For a first look at crystals of three elements, the table shows the Poisson's ratio, mean nearest-neighbour distance and heat capacity at 300 K of 14 of them, as calculated with PBEsol in VASP 6.6.1.

```
crystal            Poisson's ratio  mean nearest-neighbour distance (Å)  isobaric heat capacity at 300 K (J/(K·mol of atoms))
Rb6TeSe2 (Immm)              0.305                                3.471                                                  25.5
La2BiSb (P4/mmm)             0.272                                3.251                                                  24.8
MgAlAg2 (Heusler)            0.333                                2.781                                                  24.6
Ga2CdTe4 (I-4)               0.260                                2.659                                                  24.2
KNa3O2 (Pn-3m)               0.349                                2.512                                                  24.1
TaW2Mo (Pmmm)                0.305                                2.744                                                  24.0
LaCu2Si2 (Fmmm)              0.239                                2.551                                                  23.4
LiPd2Si (Heusler)            0.366                                2.544                                                  22.8
TiRu2Si (P4/mmm)             0.277                                2.571                                                  22.5
BeAlNi2 (Heusler)            0.355                                2.376                                                  22.0
BaSiF6 (R-3m)                0.303                                1.840                                                  20.0
TaNbC2 (P4/mmm)              0.223                                2.217                                                  18.6
WSiC2 (P6_3mc)               0.290                                1.928                                                  17.1
CdSO4 (Cmcm)                 0.300                                1.613                                                  17.1
```

Crystals with a larger mean nearest-neighbour distance mostly have a higher heat capacity at 300 K as well. The trend is not followed by TiRu2Si and KNa3O2. The mean nearest-neighbour distance of TiRu2Si is larger (2.571 Å, against 2.512 Å for KNa3O2), while the heat capacity at 300 K of TiRu2Si, at 22.5 J/(K·mol of atoms), is lower than the 24.1 J/(K·mol of atoms) of KNa3O2.